# Calculated values of effective electron mass, volume per atom and minimum direct gap across crystals that contain zirconium

The table below collects the effective electron mass, volume per atom and minimum direct gap for 9 crystals that contain zirconium. Every value comes from a PBE calculation carried out in Quantum ESPRESSO.

| crystal | electron mass (mₑ) | volume per atom (Å³) | minimum direct gap (eV) |
|---|---|---|---|
| ZrSiO4 (I4_1/amd) | 3.3 | 11.196 | 4.806 |
| Ba2ZrSi2O8 (P4bm) | 0.5 | 15.836 | 4.576 |
| La2Zr2O7 (Fd-3m) | 1.0 | 14.564 | 4.000 |
| Y2ZrHgO6 (P2_1/c) | 1.1 | 15.239 | 2.489 |
| ZrGe3O8 (P-4m2) | 0.4 | 11.803 | 2.476 |
| LiZr2AlO6 (Pmm2) | 0.6 | 13.133 | 2.471 |
| Zr2Co2SbAs (R3m) | 2.1 | 17.751 | 1.093 |
| Zr3HfS8 (P1) | 0.7 | 20.774 | 1.028 |
| Zr2NiPtGe2 (P-4m2) | 0.8 | 18.474 | 0.709 |

The volume per atom is largest for Zr3HfS8, with 20.774 Å³, and smallest for ZrSiO4, with 11.196 Å³. In general, the volume per atom runs against the minimum direct gap: where the minimum direct gap is larger, the volume per atom is usually smaller. An example that runs the other way is Ba2ZrSi2O8, whose minimum direct gap of 4.576 eV is larger than the 2.476 eV of ZrGe3O8, while its volume per atom, 15.836 Å³, is larger than the 11.803 Å³ found for ZrGe3O8.